For 10 crystals that contain tantalum, the density and density of states near the Fermi level were calculated with optB86b-vdW, using VASP 6.6.1, and the results are collected in the following table.

| crystal | structure | density (g/cm³) | DOS within 0.2 eV of the Fermi level (states/eV per atom) |
|---|---|---|---|
| Ta2W3 | R-3m | 18.322 | 0.4 |
| Ta3Au | Pm-3n | 17.395 | 1.5 |
| Ta2W3C5 | P-6m2 | 14.888 | 0.4 |
| Ta5Mo3 | P4/mmm | 14.664 | 0.9 |
| LiTa3 | Pm-3n | 13.441 | 1.2 |
| TaNb3N4 | P-6m2 | 9.761 | 0.1 |
| TaNbAsP | Imm2 | 9.426 | 0.2 |
| TaTeS | P-6m2 | 8.390 | 1.2 |
| TaNb4P5 | C2/m | 7.163 | 0.6 |
| Ta2Se5 | Cmmm | 6.373 | 0.6 |

The density is highest for Ta2W3, at 18.322 g/cm³, and lowest for Ta2Se5, at 6.373 g/cm³. The density does not follow the density of states near the Fermi level in any evident way here. The 3 crystals that contain niobium have a mean density of 8.783 g/cm³, while the others have one of 13.353 g/cm³.